# Computed outward shift of the neighbours and defect formation energy for point defects in crystals that contain titanium

The table lists outward shift of the neighbours and defect formation energy for 6 point defects in crystals that contain titanium, all computed with r2SCAN in VASP.

```
crystal     crystal structure                                      defect  mean outward shift of neighbours (Å)  defect formation energy (eV)
TiHg4GeSe8                 C2  Se vacancy (site 3 of 4), cell of 27 atoms                                 -0.67                          1.86
HfTi2N3                 P-3m1         Ti-on-Hf antisite, cell of 24 atoms                                 -0.02                         -0.03
Ti3IrSi4                   Pm         Si-on-Ir antisite, cell of 32 atoms                                  0.00                          2.74
TiH2                 fluorite                Ti vacancy, cell of 47 atoms                                  0.00                          2.20
TiIrSi2                P2_1/m         Ti-on-Ir antisite, cell of 32 atoms                                  0.09                          0.84
TiSb2                  I4/mcm         Sb-on-Ti antisite, cell of 24 atoms                                  0.11                          1.97
```

The Si-on-Ir antisite in Ti3IrSi4 tops the table in defect formation energy with 2.74 eV, while the Ti-on-Hf antisite in HfTi2N3 sits at the bottom with -0.03 eV. In this set, the defect formation energy shows no clear trend with the outward shift of the neighbours. These are neutral defects. Atoms added or removed are taken from or put into the pure elements.